Fermi velocity and density of states near the Fermi level of crystals that contain scandium

We calculated the Fermi velocity and density of states near the Fermi level of 15 crystals that contain scandium. The method was PBEsol. The calculations ran in FLEUR. Structure relaxation was done separately, with r2SCAN. The mean atomic mass was not calculated. It is taken from the formula.

| crystal | mean Fermi velocity (×10⁵ m/s) | DOS within 0.2 eV of the Fermi level (states/eV per atom) | mean atomic mass (u) |
|---|---|---|---|
| ScSb (rock salt) | 6.53 | 0.19 | 83.4 |
| ScBi (rock salt) | 6.12 | 0.20 | 127.0 |
| Sc2GeSe (R-3m) | 5.20 | 0.22 | 60.4 |
| ScTiN2 (P4/mmm) | 6.46 | 0.30 | 30.2 |
| Sc2AsS (R-3m) | 6.09 | 0.39 | 49.2 |
| Sc2AsSe (R-3m) | 5.51 | 0.43 | 61.0 |
| Sc2AsO (R-3m) | 4.36 | 0.43 | 45.2 |
| Sc2AlGa (P4/mmm) | 3.94 | 0.44 | 46.7 |
| Sc2AsTe (R-3m) | 4.66 | 0.47 | 73.1 |
| Sc2SeS (R-3m) | 4.04 | 0.52 | 50.2 |
| ScSi (Cmcm) | 4.15 | 0.53 | 36.5 |
| LiSc2Rh (Heusler) | 3.95 | 0.64 | 49.9 |
| ScNi2Sn (Heusler) | 3.75 | 0.65 | 70.3 |
| ScZn (CsCl type) | 3.38 | 0.96 | 55.2 |
| Sc2AuSn (F-43m) | 1.39 | 1.97 | 101.4 |

The Fermi velocity and the density of states near the Fermi level tend to move in opposite directions. There may be exceptions. An exception is ScSi. Its Fermi velocity of 4.15 ×10⁵ m/s is higher than the 3.94 ×10⁵ m/s of Sc2AlGa. Its density of states near the Fermi level of 0.53 states/eV per atom is higher than the 0.44 states/eV per atom of Sc2AlGa. The Fermi velocity ranges from 1.39 ×10⁵ m/s for Sc2AuSn to 6.53 ×10⁵ m/s for ScSb. Look at Sc2AsO 4.36 ×10⁵ m/s, Sc2AsS 6.09 ×10⁵ m/s, Sc2AsSe 5.51 ×10⁵ m/s, Sc2AsTe 4.66 ×10⁵ m/s. Going down the group, the Fermi velocity neither rises nor falls throughout.